## Calculated lattice parameter a and Debye temperature for crystals of the CsCl type

This table holds calculated lattice parameter a and Debye temperature for 10 crystals of the CsCl type. The calculations used CHGNet 0.3.0 and were run in the chgnet package. I did not calculate the mean atomic mass. It comes directly from the chemical formula.

```
crystal	a (Å)	mean atomic mass (u)	elastic Debye temperature (K)
AlCo	2.85	42.96	445
VMn	2.88	52.94	312
AlNi	2.89	42.84	288
AlRu	3.00	64.03	340
AlRh	3.01	64.95	333
AlIr	3.02	109.60	296
HfV	3.29	114.72	174
LuZn	3.50	120.17	142
LaZn	3.76	102.14	125
YMg	3.80	56.61	181
```

Where the lattice parameter a is larger, the Debye temperature is mostly lower. AlRu does not follow this: its lattice parameter a is larger than that of VMn (3.00 Å against 2.88 Å), yet its Debye temperature is higher (340 K against 312 K). AlRh and AlNi likewise do not follow the tendency. With 3.01 Å against 2.89 Å, AlRh has the larger lattice parameter a, while its Debye temperature, 333 K, is higher than the 288 K of AlNi. Although AlCo and VMn match closely in lattice parameter a (2.85 Å against 2.88 Å), their Debye temperature is clearly different (445 K against 312 K).